Crystals that contain silicon: mean nearest-neighbour distance and density

For 14 crystals that contain silicon, the mean nearest-neighbour distance and density listed here come from calculations with LDA, carried out in VASP 6.6.1. One column stands apart: the mean atomic mass is read off the formula, not obtained from the calculations.

```
crystal             mean nearest-neighbour distance (Å)  density (g/cm³)  mean atomic mass (u)
Pt5SiSn (P4/mmm)                                   2.54            17.14                 160.3
OsSi (CsCl type)                                   2.54            14.38                 109.2
NiPt2IrSi2 (R-3m)                                  2.39            13.25                 116.2
ZnHgPt2Si4 (P-3m1)                                 2.49             9.23                  96.1
PtSi2 (Pnnm)                                       2.38             8.90                  83.8
SiSnPbC (Cm)                                       2.24             7.08                  91.5
LaCuSi (P6_3/mmc)                                  2.65             6.30                  76.8
SiGeSn2Te8 (P-42m)                                 2.67             6.13                 113.2
HfSi2N4 (Pm)                                       1.77             5.75                  41.5
HfTi7Si8 (Pmmm)                                    2.61             5.41                  46.1
TaSi4C5 (R3m)                                      1.90             5.36                  35.3
Co3Ni2Si10 (R-3m)                                  2.27             5.12                  38.3
Si2GeN4 (I-42d)                                    1.75             4.35                  26.4
Si4Ge3C (P-43m)                                    2.14             3.99                  42.8
```

There is a general trend linking the two properties. Crystals whose mean nearest-neighbour distance is larger mostly have a mean atomic mass that is higher too. Not every crystal follows suit. Although LaCuSi exceeds NiPt2IrSi2 in mean nearest-neighbour distance, with 2.65 Å against 2.39 Å, its mean atomic mass of 76.8 u is lower than that of NiPt2IrSi2, which is 116.2 u. A second exception involves HfTi7Si8 and ZnHgPt2Si4: HfTi7Si8 has the larger mean nearest-neighbour distance, 2.61 Å against 2.49 Å, yet its mean atomic mass is lower, at 46.1 u compared with 96.1 u for ZnHgPt2Si4. Si2GeN4 has the smallest mean nearest-neighbour distance in the table (1.75 Å), and SiGeSn2Te8 the largest (2.67 Å).